We look at the formation energy and volume per atom of 7 crystals that contain gallium. The numbers are calculated, not measured. The method is MACE-MPA-0, and the program is MACE.

| crystal | structure | formation energy (eV/atom) | volume per atom (Å³) |
|---|---|---|---|
| GaIn5N6 | P3m1 | −0.0288 | 15.4 |
| AlGa2SbN2 | Cm | −0.3254 | 18.0 |
| AgGaS2 | P3m1 | −0.3684 | 19.5 |
| Ga4As3P | Pc | −0.3730 | 22.9 |
| GaTlTeSe | Amm2 | −0.4823 | 30.6 |
| Y2GaAsN4 | Pm | −0.7539 | 16.0 |
| LuAlGaInO6 | Cm | −2.5742 | 11.9 |

There is no clear tendency linking the volume per atom to the formation energy here. The highest formation energy in the table is that of GaIn5N6. The lowest is that of LuAlGaInO6.